Point defects in crystals that contain lithium: calculated outward shift of the neighbours and defect formation energy

Using VASP with r2SCAN, I calculated the outward shift of the neighbours and defect formation energy of 13 point defects in crystals that contain lithium, as listed below.

```
crystal    crystal structure                                               defect  mean outward shift of neighbours (Å)  defect formation energy (eV)
Li2ZrTeO6                 R3                         Zr vacancy, cell of 39 atoms                                   0.0                         17.04
Li3TaO4                I-43m                         Li vacancy, cell of 31 atoms                                   0.1                          5.45
CaLiP                  P-62m  P vacancy (next to 3 Ca and 6 Li), cell of 26 atoms                                   0.0                          4.67
LiMgAs          half-Heusler                  Mg-on-Li antisite, cell of 48 atoms                                   0.0                          1.65
LiPd2Sn              Heusler                  Sn-on-Li antisite, cell of 32 atoms                                   0.0                          1.50
Li2GaRh                F-43m                         Rh vacancy, cell of 31 atoms                                   0.0                          1.29
LiHg               CsCl type                         Li vacancy, cell of 31 atoms                                  -0.1                          1.04
Li3Bi                  Fm-3m                         Bi vacancy, cell of 31 atoms                                  -0.1                          0.92
Li2CdGe              Heusler                         Ge vacancy, cell of 31 atoms                                   0.0                          0.78
LiHg3               P6_3/mmc                  Hg-on-Li antisite, cell of 24 atoms                                   0.1                          0.38
LiC6                  P6/mmm                         Li vacancy, cell of 41 atoms                                   0.0                          0.29
Li6BrClO2             P4/mmm                  Cl-on-Br antisite, cell of 40 atoms                                   0.0                         -0.51
Li3Sb             Cu3Au type                  Li-on-Sb antisite, cell of 32 atoms                                   0.4                         -1.75
```

I could not see any clear link between the outward shift of the neighbours and the defect formation energy in these results. The defect formation energy ranged from -1.75 eV for the Li-on-Sb antisite in Li3Sb up to 17.04 eV for the Zr vacancy in Li2ZrTeO6. The 3 crystals that contain oxygen had a mean defect formation energy of 7.33 eV, against 1.08 eV for the rest. Defect energies were computed for neutral defects, with atoms exchanged with the pure elements.